**Computed minimum direct gap and effective hole mass in crystals of three elements**

For 8 crystals of three elements, the minimum direct gap and effective hole mass were calculated with PW91 in SIESTA 5.4.2, and the results are collected in the table. The crystal structures had been relaxed with PBEsol before these calculations. The mean atomic mass follows from the formula alone and does not come from the calculations.

| crystal | mean atomic mass (u) | minimum direct gap (eV) | hole mass (mₑ) |
|---|---|---|---|
| AlGa5As6 (P3m1) | 68.76 | 0.709 | 0.10 |
| Al5GaSb6 (P3m1) | 77.93 | 0.637 | 0.17 |
| Al5GaAs6 (P3m1) | 54.51 | 1.340 | 0.25 |
| Ga2InN3 (P3m1) | 49.38 | 0.420 | 0.34 |
| Al5GaP6 (P3m1) | 32.54 | 2.015 | 0.40 |
| SiSnC2 (P3m1) | 42.70 | 2.121 | 0.45 |
| LaAlO3 (P2_1/m) | 42.78 | 4.514 | 1.28 |
| KAsO2 (R-3m) | 36.50 | 1.669 | 1.98 |

On the whole, the minimum direct gap and the effective hole mass rise together: where the minimum direct gap is larger, the effective hole mass is mostly larger too. AlGa5As6 and Ga2InN3 go against this tendency. The minimum direct gap of AlGa5As6 is larger (0.709 eV against 0.420 eV), while its effective hole mass is smaller: 0.10 mₑ against 0.34 mₑ.

Likewise, the effective hole mass of SiSnC2 is smaller than that of KAsO2 (0.45 mₑ and 1.98 mₑ), even though SiSnC2 has a larger minimum direct gap (2.121 eV and 1.669 eV). Along Al5GaP6 2.015 eV, Al5GaAs6 1.340 eV, Al5GaSb6 0.637 eV, one element changes down a single group, and each step brings a smaller value of the minimum direct gap. Taking the 5 crystals that contain gallium as a group, their mean minimum direct gap is 1.024 eV. The remaining crystals average 2.768 eV.